The table lists the volume per atom, band gap and density of 13 crystals of space group P-43m, calculated with r2SCAN in the unnamed code.

```json
[
  {"crystal": "Hg4TeSe3", "volume per atom (Å³)": 31.008, "band gap (eV)": 0.0, "density (g/cm³)": 7.8},
  {"crystal": "Ga3In5Ir4", "volume per atom (Å³)": 19.793, "band gap (eV)": 0.0, "density (g/cm³)": 10.9},
  {"crystal": "VAg3Te4", "volume per atom (Å³)": 32.891, "band gap (eV)": 0.6, "density (g/cm³)": 5.6},
  {"crystal": "Ca4Mg3Ge4Pb", "volume per atom (Å³)": 26.801, "band gap (eV)": 0.0, "density (g/cm³)": 3.8},
  {"crystal": "B4SbP3", "volume per atom (Å³)": 13.114, "band gap (eV)": 1.1, "density (g/cm³)": 4.1},
  {"crystal": "K7LiO4", "volume per atom (Å³)": 20.085, "band gap (eV)": 2.3, "density (g/cm³)": 2.4},
  {"crystal": "Al4Sb3P", "volume per atom (Å³)": 26.971, "band gap (eV)": 1.2, "density (g/cm³)": 3.9},
  {"crystal": "GaIn3P4", "volume per atom (Å³)": 24.294, "band gap (eV)": 1.2, "density (g/cm³)": 4.6},
  {"crystal": "InAu4Pd7", "volume per atom (Å³)": 19.385, "band gap (eV)": 0.0, "density (g/cm³)": 11.8},
  {"crystal": "Ga4Sb3P", "volume per atom (Å³)": 26.486, "band gap (eV)": 0.2, "density (g/cm³)": 5.3},
  {"crystal": "Si7C", "volume per atom (Å³)": 17.296, "band gap (eV)": 0.0, "density (g/cm³)": 2.5},
  {"crystal": "Ga4AsN3", "volume per atom (Å³)": 13.826, "band gap (eV)": 0.0, "density (g/cm³)": 5.9},
  {"crystal": "B4Sb3P", "volume per atom (Å³)": 16.278, "band gap (eV)": 0.9, "density (g/cm³)": 5.6}
]
```

The volume per atom of VAg3Te4, 32.891 Å³, is the maximum of the set. The minimum, 13.114 Å³, belongs to B4SbP3. Within this table, band gap does not follow volume per atom in any evident way.